Listed here are 10 films with (11-20) faces with their work function and density of states near the Fermi level. All values were calculated with PBE in VASP. With PBEsol, the crystal structures had been relaxed prior to the calculations reported here.

| crystal | crystal structure | film | work function (eV) | DOS within 0.2 eV of the Fermi level (states/eV per atom) |
|---|---|---|---|---|
| NbMoN2(11-20) | P-6m2 | 5.8 Å | 4.199 | 0.552 |
| Co2AsI(11-20) | P-6m2 | 10.8 Å | 4.505 | 1.017 |
| TaC(11-20) | WC type | 10.6 Å | 4.060 | 0.605 |
| MoC(11-20) | WC type | 4.3 Å | 4.208 | 0.630 |
| WN(11-20) | WC type | 4.3 Å | 4.405 | 0.656 |
| Al2NiCuPt(11-20) | P3m1 | 4.1 Å | 4.530 | 0.495 |
| CoNiSi2Ge2(11-20) | R-3m | 3.9 Å | 4.476 | 0.459 |
| TaNbN2(11-20) | P-6m2 | 8.8 Å | 4.253 | 0.488 |
| NbSi2B(11-20) | R3m | 4.7 Å | 4.352 | 0.481 |
| LiSn2As2(11-20) | – | 8 Å, Sn at the surface | 4.013 | 0.305 |

No clear connection between density of states near the Fermi level and work function appears in these data. For work function, the extremes are Al2NiCuPt(11-20) with 4.530 eV and LiSn2As2(11-20) with 4.013 eV.